Calculations with r2SCAN in VASP give the maximum gap near the Fermi level and defect formation energy for each of the 11 point defects in crystals that contain gallium in the table.

| crystal | crystal structure | defect | max. gap near the Fermi level (eV) | defect formation energy (eV) |
|---|---|---|---|---|
| GaInAsP | Pmm2 | As-on-P antisite, cell of 32 atoms | 0.704 | 0.02 |
| Ga5BP6 | P3m1 | B-on-Ga antisite (site 2 of 5), cell of 36 atoms | 0.817 | 0.86 |
| Al2Ga3InSb6 | Cm | In-on-Sb antisite (site 3 of 4), cell of 36 atoms | 0.261 | 1.77 |
| Ga2In2Te5S | Cm | Ga vacancy (site 2 of 2), cell of 29 atoms | 0.668 | 1.86 |
| Ga2In6As7P | Pm | As-on-In antisite (site 4 of 6), cell of 32 atoms | 0.211 | 2.14 |
| Sc3Al3Ga2P8 | Cmm2 | Ga-on-P antisite (next to 2 Al, 1 Ga and 1 Sc), cell of 32 atoms | 0.252 | 2.95 |
| AlGaAsP | R3m | As-on-Al antisite, cell of 28 atoms | 1.038 | 3.03 |
| Li3Al2GaO6 | C2/m | Ga-on-Al antisite, cell of 48 atoms | 6.076 | 3.31 |
| InGaZnO4 | R3m | Zn interstitial, cell of 29 atoms | 1.341 | 4.11 |
| Al6GaP7 | Cm | P vacancy (site 1 of 7), cell of 41 atoms | 1.411 | 4.81 |
| Al2Ga2GeO8 | C2/m | Ga vacancy, cell of 25 atoms | 2.704 | 9.65 |

The largest maximum gap near the Fermi level belongs to the Ga-on-Al antisite in Li3Al2GaO6, at 6.076 eV. The smallest maximum gap near the Fermi level belongs to the As-on-In antisite in Ga2In6As7P, at 0.211 eV. The defect formation energy mostly follows the maximum gap near the Fermi level: crystals with a larger maximum gap near the Fermi level generally show a higher defect formation energy. The trend does not hold for the As-on-P antisite in GaInAsP and the As-on-In antisite in Ga2In6As7P. Although the As-on-P antisite in GaInAsP has the larger maximum gap near the Fermi level, 0.704 eV compared with 0.211 eV, its defect formation energy of 0.02 eV is lower than that of the As-on-In antisite in Ga2In6As7P, 2.14 eV. The comparison of the B-on-Ga antisite in Ga5BP6 with the Ga-on-P antisite in Sc3Al3Ga2P8 shows the same kind of departure. Although the B-on-Ga antisite in Ga5BP6 has a larger maximum gap near the Fermi level than the Ga-on-P antisite in Sc3Al3Ga2P8 (0.817 eV versus 0.252 eV), its defect formation energy is lower, 0.86 eV as opposed to 2.95 eV. The 3 crystals that contain oxygen have a mean maximum gap near the Fermi level of 3.374 eV. For the others, the mean is 0.670 eV.

We consider neutral defects only, and the energies assume that atoms are exchanged with the pure elements.